Exercise: comparing distance to the site's neighbours, change in volume per atom and substitution energy across tellurium-doped crystals

The following table collects the distance to the site's neighbours, change in volume per atom and substitution energy for 15 tellurium-doped crystals. Every entry comes from a calculation with PBE+D3(BJ) in the unnamed plane-wave code.

```
crystal      crystal structure                      defect  mean distance to neighbours (Å)  change in volume (%)  substitution energy (eV)
ZrHfBr8                     P2  Te-doped, cell of 40 atoms                           2.7271                 0.612                      2.81
Ti2BrN2Cl                 Pmm2  Te-doped, cell of 24 atoms                           2.7761                 1.678                      2.59
NaLiNb2Br12                 Pc  Te-doped, cell of 32 atoms                           2.6675                 1.294                      2.23
VMoS4                    P-6m2  Te-doped, cell of 24 atoms                           2.6988                 2.724                      1.23
BiI                       C2/m  Te-doped, cell of 24 atoms                           2.9815                -1.867                      1.17
WSeS                     P-6m2  Te-doped, cell of 48 atoms                           2.6964                 0.804                      0.96
Au2IBr                    Amm2  Te-doped, cell of 32 atoms                           2.6347                -0.753                      0.85
ZrHf2Se6                  C2/m  Te-doped, cell of 54 atoms                           2.8664                 0.699                      0.85
Zr2Hf3Se10               P-3m1  Te-doped, cell of 45 atoms                           2.8697                 0.751                      0.84
HfSn2SeS5                 P3m1  Te-doped, cell of 36 atoms                           2.8527                 1.201                      0.77
Ti2Se3S                   P3m1  Te-doped, cell of 24 atoms                           2.7454                 1.637                      0.67
SnSeS                     P2/m  Te-doped, cell of 24 atoms                           2.8827                 1.694                      0.55
Ge5Se3S7                  P3m1  Te-doped, cell of 60 atoms                           2.7835                 0.608                      0.41
Pt2Se3S                   P3m1  Te-doped, cell of 24 atoms                           2.6324                 1.623                      0.21
PtSe2                CdI2 type  Te-doped, cell of 27 atoms                           2.6345                 1.511                      0.12
```

If we sort the crystals by change in volume per atom, the substitution energy values come out in no recognisable order. The 4 crystals that contain bromine have a mean substitution energy of 2.12 eV. For the others, the mean is 0.71 eV. The change in volume per atom alone does not settle the substitution energy. For Te-doped ZrHfBr8 and Te-doped Ge5Se3S7, the change in volume per atom is 0.612 % and 0.608 %, nearly equal, but the substitution energy is 2.81 eV and 0.41 eV. The highest substitution energy in the table belongs to Te-doped ZrHfBr8 (2.81 eV). The lowest belongs to Te-doped PtSe2 (0.12 eV). The defect energies are for neutral defects, with atoms exchanged with the pure elements.